PBE0@PBE calculations performed in GPAW 26.7.0 provide the minimum direct gaps of the 10 crystals of space group Imm2 collected here. All values refer to crystal structures that had been relaxed with PBE in an earlier step. No calculation is needed for the mean atomic mass, which follows from the composition given by the formula.

\begin{tabular}{lrr}
\hline
crystal & mean atomic mass (u) & minimum direct gap (eV) \\
\hline
Si3Ge3N8 & 29.59 & 3.97 \\
Ga4InP5 & 54.86 & 2.64 \\
BeCd2Se2S & 70.64 & 2.59 \\
Al3Sb2As & 66.56 & 2.37 \\
Cd2HgSe2S & 102.57 & 1.51 \\
LaLuAl2O6 & 46.38 & 7.09 \\
Cd4HgTe5 & 128.82 & 1.50 \\
Si2PbC3 & 49.90 & 2.18 \\
SrHfAl2O6 & 41.61 & 6.66 \\
AlGa2Sb3 & 88.62 & 1.40 \\
\hline
\end{tabular}

A larger minimum direct gap is, for most entries, accompanied by a lower mean atomic mass. One exception concerns BeCd2Se2S and Si2PbC3. The minimum direct gap is larger for BeCd2Se2S (2.59 eV) than for Si2PbC3 (2.18 eV), whereas the mean atomic mass is higher for BeCd2Se2S (70.64 u) than for Si2PbC3 (49.90 u).

Not all of these crystals are necessarily makeable, and calculations of this kind do not decide the matter. Some exist only on paper.